Results for crystals of space group I-4m2: formation energy and mean nearest-neighbour distance

We calculate the formation energy and mean nearest-neighbour distance of 13 crystals of space group I-4m2 with r2SCAN+D3(BJ)-ATM, using the unnamed plane-wave code, and collect the results in the table below.

| crystal | formation energy (eV/atom) | mean nearest-neighbour distance (Å) |
|---|---|---|
| Hf2SiGeO8 | -3.1529 | 1.75 |
| TiSiO4 | -3.0482 | 1.79 |
| Hf2SiSnO8 | -2.9998 | 1.83 |
| Li2MgZrO4 | -2.9890 | 2.09 |
| LaTaSiGeO8 | -2.8190 | 1.78 |
| Ti2SiGeO8 | -2.7559 | 1.72 |
| TiSnO4 | -2.5442 | 1.98 |
| TiGeO4 | -2.5420 | 1.89 |
| LaTaGe2O8 | -2.5068 | 1.84 |
| CsNaPdI2Br4 | -1.1514 | 2.83 |
| ThGaSi | -0.6656 | 2.65 |
| In2CuAsS2 | -0.5530 | 2.44 |
| In2AgAsSe2 | -0.4587 | 2.62 |

The table shows a tendency for the mean nearest-neighbour distance to increase with the formation energy. A case that does not fit is the comparison of Ti2SiGeO8 (formation energy -2.7559 eV/atom, mean nearest-neighbour distance 1.72 Å) with TiSiO4 (formation energy -3.0482 eV/atom, mean nearest-neighbour distance 1.79 Å), where the higher formation energy is accompanied by a smaller mean nearest-neighbour distance. The mean nearest-neighbour distance spans from 1.72 Å for Ti2SiGeO8 to 2.83 Å for CsNaPdI2Br4. Along the series TiSiO4 1.79 Å, TiGeO4 1.89 Å, TiSnO4 1.98 Å, where only one element moves down its group, the mean nearest-neighbour distance rises at each step.